What follows is a table of 9 crystals of two elements. The mean nearest-neighbour distance and density in it were calculated at the revPBE level with ABINIT. The mean atomic mass column needs no calculation at all, since the formula fixes it.

```
crystal   structure  mean nearest-neighbour distance (Å)  density (g/cm³)  mean atomic mass (u)
TiO2          Fd-3m                                1.824             1.77                  26.6
Mg3As2        P-3m1                                2.712             3.33                  44.6
InSb       wurtzite                                2.904             5.20                 118.3
NbW            Cmmm                                2.803            13.41                 138.4
MoSi2        P6_222                                2.573             6.19                  50.7
SiO2         rutile                                1.774             4.11                  20.0
Mg3Sb2        P-3m1                                2.926             3.85                  63.3
Mg3Bi2        P-3m1                                3.022             5.54                  98.2
CeZr3    Cu3Au type                                3.287             6.84                 103.4
```

If you sort by mean nearest-neighbour distance, CeZr3 comes out on top with 3.287 Å and SiO2 at the bottom with 1.774 Å. On the whole, mean atomic mass and mean nearest-neighbour distance rise together here. Where the mean atomic mass is higher, the mean nearest-neighbour distance is usually larger as well. Compare NbW with Mg3Bi2. Although NbW has the higher mean atomic mass, 138.4 u against 98.2 u, its mean nearest-neighbour distance of 2.803 Å is smaller than that of Mg3Bi2, 3.022 Å. The series Mg3As2 2.712 Å, Mg3Sb2 2.926 Å, Mg3Bi2 3.022 Å swaps a single element for the next one down its group, and the mean nearest-neighbour distance increases every time.